Lattice parameter b, density and formation energy of crystals of space group C222 that contain molybdenum

This table gives calculated values of lattice parameter b, density and formation energy for 8 crystals of space group C222 that contain molybdenum. The calculations were done with PBEsol in VASP.

```
crystal    b (Å)  density (g/cm³)  formation energy (eV/atom)
Hf2NbMoO8  10.20              7.0                      -2.889
ZrTiMo2O8  10.19              5.0                      -2.513
Nb3MoO8     8.57              6.1                      -2.493
Ti2MoSi6    8.09              4.9                      -0.655
NbMo2Si6    8.03              6.1                      -0.599
Ta2MoSi6    8.21              8.3                      -0.563
W2MoGe6     8.31             11.1                      -0.027
Al4Ni2Mo3   8.05              6.8                      -0.024
```

As a rule, crystals with a larger lattice parameter b have a lower formation energy, though there are exceptions. Compare W2MoGe6 with Ti2MoSi6. Although W2MoGe6 has the larger lattice parameter b of the two (8.31 Å and 8.09 Å), its formation energy of -0.027 eV/atom is higher than the -0.655 eV/atom of Ti2MoSi6.